### Crystals of space group P3m1 and their calculated lattice parameter a and density

Listed below are the calculated lattice parameter a and density of 11 crystals of space group P3m1. The calculations were done with PBE+D3(BJ) in GPAW 26.7.0. The mean atomic mass is given for reference. It depends only on the formula and was not computed.

| crystal | mean atomic mass (u) | a (Å) | density (g/cm³) |
|---|---|---|---|
| ZrWTe2Se2 | 114.70 | 3.521 | 7.976 |
| ScTaTe2Se2 | 106.51 | 3.558 | 7.143 |
| W3MoSe5S3 | 94.88 | 3.229 | 8.355 |
| HfTa2SeS5 | 86.63 | 3.441 | 7.225 |
| TiSnTe2S2 | 80.98 | 3.677 | 5.551 |
| Nb2Sn2Se5S3 | 76.19 | 3.533 | 5.857 |
| AlGaIn2Se3S | 74.41 | 3.833 | 4.760 |
| Zn2AsBr | 71.40 | 4.140 | 4.673 |
| HfGeSeS3 | 71.05 | 3.538 | 5.565 |
| VAsBr | 68.59 | 3.347 | 5.841 |
| MgZnSe2 | 61.91 | 4.081 | 4.246 |

Looking down the table, one sees that the lattice parameter a mostly runs opposite to the density: crystals with a higher density usually have a smaller lattice parameter a. A comparison of ZrWTe2Se2 with VAsBr runs against this tendency: ZrWTe2Se2 has a higher density (7.976 g/cm³ against 5.841 g/cm³), and yet its lattice parameter a, 3.521 Å, is larger than the 3.347 Å of VAsBr. At the two ends of the range in lattice parameter a are Zn2AsBr, with 4.140 Å, and W3MoSe5S3, with 3.229 Å.